Using VASP 6.6.1 with LDA, we obtained the density of states at the Fermi level and mean nearest-neighbour distance of 17 crystals that contain selenium, listed below. The mean atomic mass is not a calculated result but follows directly from the formula.

| crystal | structure | mean atomic mass (u) | DOS at the Fermi level (states/eV per atom) | mean nearest-neighbour distance (Å) |
|---|---|---|---|---|
| CsIn4Se3 | P4/mmm | 104 | 0.401 | 3.005 |
| CoSb6Se2 | P-62m | 105 | 0.689 | 2.834 |
| LuSe | NiAs type | 127 | 0.708 | 2.779 |
| LuSe | rock salt | 127 | 0.455 | 2.750 |
| CsAg4Se3 | P4/mmm | 100 | 0.379 | 2.738 |
| Ba2TiNbSe6 | P-3m1 | 89 | 0.148 | 2.736 |
| Sr2TiNbSe6 | P-3m1 | 79 | 0.185 | 2.716 |
| ZrSnSe4 | P2/m | 88 | 0.269 | 2.675 |
| HfSnSe4 | P2/m | 102 | 0.258 | 2.657 |
| LuSe | wurtzite | 127 | 1.416 | 2.651 |
| TiNbPb2Se6 | P-3m1 | 103 | 0.234 | 2.651 |
| LuSe | zinc blende | 127 | 0.513 | 2.643 |
| ReTeSe | R3m | 131 | 0.825 | 2.567 |
| TiSnSe4 | P2/m | 80 | 0.293 | 2.566 |
| PtSe2 | P6_3/mmc | 118 | 0.478 | 2.540 |
| AgSe | C2/c | 93 | 0.421 | 2.527 |
| InCuSe | Cmme | 86 | 0.246 | 2.413 |

The density of states at the Fermi level is highest for LuSe (wurtzite) (1.416 states/eV per atom) and lowest for Ba2TiNbSe6 (0.148 states/eV per atom). Crystals with a higher density of states at the Fermi level tend to have a higher mean atomic mass as well. For TiSnSe4 and TiNbPb2Se6 the pattern is reversed: TiSnSe4 leads in density of states at the Fermi level (0.293 states/eV per atom against 0.234 states/eV per atom), yet its mean atomic mass is lower (80 u against 103 u).